Shear modulus and transverse speed of sound of crystals of three elements

The table below contains 13 crystals of three elements. For each of them it gives the shear modulus and transverse speed of sound, which were calculated with PET-OMat-S using UPET 0.3.1.

| crystal | structure | shear modulus (GPa) | transverse speed of sound (km/s) |
|---|---|---|---|
| Ni2Mo3Si10 | I4/mmm | 97 | 4.32 |
| Mn6FeNi | Pm-3 | 93 | 3.31 |
| NbRu3Si2 | P4/mmm | 86 | 3.06 |
| Al5Cu4Ag | C2/m | 52 | 3.06 |
| Al3AuRu2 | P4/mmm | 87 | 3.06 |
| NbCoCu | Imma | 77 | 2.92 |
| NbCoMo | Ima2 | 75 | 2.85 |
| TiSn3S8 | R-3m | 25 | 2.55 |
| Al4GaIr5 | P4/mmm | 88 | 2.54 |
| Cd2SnS3 | P-3m1 | 26 | 2.19 |
| ZnNiGe2 | P-3m1 | 31 | 2.14 |
| CrMoBi4 | P2 | 22 | 1.47 |
| Cs4Sb3P3 | Cm | 4 | 1.11 |

As a general tendency, the transverse speed of sound is higher where the shear modulus is higher. Al4GaIr5 and Al5Cu4Ag go against this tendency. The shear modulus of Al4GaIr5 (88 GPa) is higher than that of Al5Cu4Ag (52 GPa), yet its transverse speed of sound (2.54 km/s) is lower than the transverse speed of sound of Al5Cu4Ag (3.06 km/s). The shear modulus ranges from 4 GPa for Cs4Sb3P3 to 97 GPa for Ni2Mo3Si10.